Listed below are the mean nearest-neighbour distance and maximum atomic spin moment of 15 crystals of three elements, as calculated with r2SCAN+rVV10 in VASP. The column for mean atomic mass comes straight from the formula of each crystal, not from the calculations.

| crystal | mean nearest-neighbour distance (Å) | mean atomic mass (u) | max. spin moment of an atom (μB) |
|---|---|---|---|
| FeNi2Pt (Pmmm) | 2.5090 | 92.08 | 3.163 |
| Zn2CrSe4 (P-42m) | 2.3694 | 71.23 | 2.279 |
| TiTaO4 (R-3m) | 2.0722 | 48.80 | 0.897 |
| NiH2O2 (P-3m1) | 1.1869 | 18.54 | 1.686 |
| Mn3MoO6 (R-3) | 1.9654 | 35.68 | 4.400 |
| ZrCrN2 (P-6m2) | 2.1832 | 42.81 | 2.842 |
| MnBiO3 (R3m) | 2.0068 | 62.38 | 3.778 |
| LaFeO3 (P4mm) | 2.0688 | 48.55 | 3.912 |
| ReTe2Cl12 (P-1) | 2.3446 | 57.79 | 2.394 |
| KCoF3 (cubic perovskite) | 2.1748 | 31.01 | 2.758 |
| VCrO3 (R3c) | 1.9666 | 30.19 | 2.958 |
| Lu2Al3Fe (R-3m) | 2.7985 | 81.12 | 2.668 |
| NaVO2 (C2/m) | 2.0909 | 26.48 | 1.745 |
| MnPS4 (C2/m) | 2.0909 | 35.69 | 3.852 |
| ScMnS2 (P4/mmm) | 2.5893 | 41.00 | 4.274 |

Between maximum atomic spin moment and mean atomic mass there is no evident trend across the listed crystals. Of the entries, 4 contain manganese. Their mean maximum atomic spin moment is 4.076 μB, while the remaining crystals average 2.482 μB. Of all entries, Mn3MoO6 has the largest maximum atomic spin moment (4.400 μB) and TiTaO4 the smallest (0.897 μB).